For 9 crystals that contain vanadium, maximum atomic spin moments were calculated with r2SCAN in VASP and are tabulated below. These calculations use structures relaxed with PBE+U. Mean atomic masses come directly from the formulas, not from the calculations.

```
crystal     structure  mean atomic mass (u)  max. spin moment of an atom (μB)
Sr4V2FeO10     I4/mmm                  39.3                              3.94
Sr2VBiO6         I4mm                  53.1                              0.00
Ca2VAg3O6        Fddd                  45.9                              0.00
KV2MnO7          P2/c                  28.0                              3.71
BaVSi3O9           Cc                  29.8                              0.99
Ca3VRhO6         R-3c                  33.6                              1.84
V6CdPb2O18        R3m                  41.5                              0.00
Na3LiV8O16         Pm                  26.4                              1.73
NaLa2VO6         C2/m                  44.8                              0.00
```

Broadly, a crystal with a larger maximum atomic spin moment has a lower mean atomic mass. An exception: Sr4V2FeO10 has the larger maximum atomic spin moment (3.94 μB against 1.73 μB for Na3LiV8O16) but a higher mean atomic mass (39.3 u against 26.4 u).